The maximum atomic spin moment and density of states near the Fermi level of point defects in crystals that contain sulfur

Listed below are the maximum atomic spin moment and density of states near the Fermi level of 10 point defects in crystals that contain sulfur, as calculated in VASP with r2SCAN. Structural relaxation had been carried out beforehand with PBE+D3(BJ), and the resulting structures were used without further change.

```
crystal,crystal structure,defect,max. spin moment of an atom (μB),DOS within 0.4 eV of the Fermi level (states/eV per atom)
VMoSeS3,P3m1,8.33% P,1.07,0.177
ZrMoS4,P-6m2,"V-doped, cell of 24 atoms",1.05,0.180
VMoSe3S,P3m1,"16.7% P, −1% biaxial strain in the (0001) plane",0.89,0.183
TiVSe2S2,P3m1,25% Cl,1.06,0.231
VSeS,P3m1,25% Br,1.04,0.240
TiMoTeS3,P3m1,"S vacancy (site 1 of 3), cell of 23 atoms",0.00,0.260
V2SeS3,P3m1,8.33% Br,1.06,0.314
VMoTe2S2,P-6m2,"In-doped, cell of 24 atoms",1.23,0.413
VMoSe2S2,P-6m2,"V vacancy, cell of 23 atoms",0.01,0.422
TaFeS4,P-6m2,"Fe vacancy, cell of 23 atoms",2.40,0.544
```

Among these crystals, the density of states near the Fermi level is highest for the Fe vacancy in TaFeS4 (0.544 states/eV per atom) and lowest for VMoSeS3 with 8.33% P (0.177 states/eV per atom). Within this table, the density of states near the Fermi level and the maximum atomic spin moment show no clear relation to each other.